# Results for films that contain bismuth, density of states near the Fermi level and work function

The table below lists density of states near the Fermi level and work function for 7 films that contain bismuth, all calculated with WC in GPAW 26.7.0. Before these runs, all structures were relaxed with PBE.

```
crystal          crystal structure                     film  DOS within 0.2 eV of the Fermi level (states/eV per atom)  work function (eV)
Mn3Bi2As(10-10)                  –  11 Å, As at the surface                                                       0.48               4.603
Pd2BiSb(11-20)               P-6m2                   10.5 Å                                                       0.53               4.513
MnBi(10-10)                      –  11 Å, Bi at the surface                                                       0.52               4.348
ZrInCuBi(100)               P4/nmm                    6.3 Å                                                       0.62               4.084
InBi(100)                   P4/nmm                    7.5 Å                                                       0.58               4.084
HfPtBi(110)                   I4mm                    7.2 Å                                                       0.74               4.031
AlWBi(100)                    I4mm                    8.8 Å                                                       0.55               3.902
```

Mostly, the crystals with a higher density of states near the Fermi level show a smaller work function. Against the tendency, ZrInCuBi(100) and AlWBi(100) stand the other way round in work function: ZrInCuBi(100) has the higher density of states near the Fermi level (0.62 states/eV per atom vs. 0.55 states/eV per atom), but a work function of 4.084 eV, which is larger than 3.902 eV. Mn3Bi2As(10-10) has the largest work function here (4.603 eV), and AlWBi(100) the smallest (3.902 eV).